The table below lists the surface energy and mean nearest-neighbour distance of 15 films with (110) faces that contain carbon. All values were calculated with PET-MAD-S 1.6 in UPET 0.3.1.

| crystal | crystal structure | film | surface energy (J/m²) | mean nearest-neighbour distance (Å) |
|---|---|---|---|---|
| CaAl2C2(110) | P2/m | 5.0 Å | 0.4 | 2.0439 |
| Si2GeC(110) | Pmc2_1 | 9.0 Å | 1.0 | 1.9777 |
| ZrInCN(110) | P4/mmm | 7.0 Å | 1.0 | 2.2391 |
| TiTa2W2C5(110) | I4/mmm | 6.6 Å | 1.2 | 2.1162 |
| Sc2CN(110) | P4/mmm | 6.9 Å | 1.5 | 2.2388 |
| TaNbC2(110) | P4/mmm | 11.2 Å | 1.5 | 2.1547 |
| Ti2VC2N(110) | I4mm | 8.4 Å | 1.5 | 2.0406 |
| ZrHfCN(110) | P4/mmm | 9.2 Å | 1.6 | 2.2329 |
| HfTaC2(110) | P4/mmm | 9.1 Å | 1.6 | 2.1961 |
| TiTa2C3(110) | I4/mmm | 8.8 Å | 1.6 | 2.1236 |
| TiNbC2(110) | P4/mmm | 4.4 Å | 2.0 | 2.1269 |
| LaB5C(110) | P4mm | 11.8 Å | 2.1 | 1.8169 |
| NbC(110) | zinc blende | 3.4 Å | 2.2 | 2.0029 |
| Hf6C5(110) | C2/m | 4.7 Å | 3.0 | 2.1615 |
| HfC(110) | rock salt | 11.3 Å | 3.8 | 2.2550 |

A clear link between mean nearest-neighbour distance and surface energy is not apparent in this set of crystals. A mean surface energy of 2.5 J/m² is found for the 4 crystals that contain hafnium, and one of 1.5 J/m² for all the others.